The table below lists band gap, ionisation energy and electron affinity for 12 films that contain fluorine, all calculated at the LDA level with SIESTA. These results rest on structures relaxed earlier with PBEsol.

```
crystal,crystal structure,film,band gap (eV),ionisation energy (eV),electron affinity (eV)
CsKSiF6(110),F-43m,6.1 Å,7.11,7.9,0.826
CaF2(010),Pnma,8.9 Å,6.99,7.8,0.765
Li2ZrF6(10-10),P-31m,8.6 Å,6.72,8.9,2.185
CsHF2(100),I4/mcm,12.2 Å,6.42,7.6,1.200
KF(001),rock salt,10.6 Å,5.84,6.2,0.332
MgF2(110),rutile,9.8 Å,5.66,9.0,3.307
MgCdF4(100),Cmmm,7.0 Å,3.66,8.7,4.994
Mg3HF5(110),–,"10 Å, H at the surface",3.33,5.9,2.532
InF3(11-20),R-3c,5.4 Å,3.23,9.8,6.562
Mg3ClF5(110),–,"10 Å, Cl at the surface",2.47,6.5,4.055
Mg3BrF5(110),–,"10 Å, Br at the surface",0.86,5.0,4.120
Ge3F(111),–,"10 Å, H-capped, F at the surface",0.19,7.2,7.043
```

With some exceptions, the crystals whose electron affinity is larger show a smaller band gap. Against this trend, CsKSiF6(110) has a larger electron affinity than KF(001) (0.826 eV and 0.332 eV), but its band gap of 7.11 eV is larger than the 5.84 eV of KF(001). For electron affinity, the range runs from 0.332 eV for KF(001) up to 7.043 eV for Ge3F(111).